These are calculated values, not measured ones: band gaps for 7 crystals that contain oxygen, computed with LAK using VASP. All geometries come from an earlier relaxation with PBE. Unlike the other columns, the mean atomic mass comes from the formula, not from the calculations.

```
crystal                band gap (eV)  mean atomic mass (u)
BaSrPtO4 (I4mm)                 0.00                    69
Ba3Nb2PbO9 (P6_3/mmc)           3.23                    63
PrO2 (fluorite)                 0.00                    58
AlBiO3 (Pmm2)                   0.00                    57
CoAgO2 (R-3m)                   0.77                    50
Ti2GeO6 (C2)                    4.35                    29
AlGaO3 (R3c)                    4.65                    29
```

The band gap and the mean atomic mass tend to move in opposite directions in this table. An exception to this is Ba3Nb2PbO9 compared with AlBiO3. Its band gap is larger (3.23 eV against 0.00 eV), and still its mean atomic mass (63 u) is higher than that of AlBiO3 (57 u).